We calculated the effective electron mass and band gap of 11 crystals that contain lead with r2SCAN, using VASP. The results are summarized in the table. These calculations start from structures that had already been relaxed with PBE.

```
crystal    structure  electron mass (mₑ)  band gap (eV)
SrPbCl4         R-3m               0.779          4.598
RbPb2IO6       Fm-3m               0.416          2.290
Zr2SiPbO8        I-4               0.926          2.436
CaSn2PbO6       Pmm2               0.265          1.800
La2HfPbO6        R-3               1.931          2.871
SnPbTeS          R3m               0.144          0.434
TaPb2BiO6       Pmm2               0.574          1.772
PbZrO3          Amm2               0.361          3.097
Be3PbO4        P-62c               1.844          3.690
Pb3TeSeS        P3m1               0.158          0.861
Cs2SnPbI6     Pmn2_1               0.595          2.481
```

Crystals with a larger band gap tend to have a larger effective electron mass as well. The trend does not hold for SrPbCl4 and La2HfPbO6. Although SrPbCl4 has a larger band gap (4.598 eV versus 2.871 eV), its effective electron mass is smaller, at 0.779 mₑ compared with 1.931 mₑ.

PbZrO3 and Zr2SiPbO8 also run against the tendency: PbZrO3 has the larger band gap (3.097 eV against 2.436 eV), yet its effective electron mass is smaller (0.361 mₑ against 0.926 mₑ). Among these crystals, La2HfPbO6 has the largest effective electron mass (1.931 mₑ) and SnPbTeS the smallest (0.144 mₑ).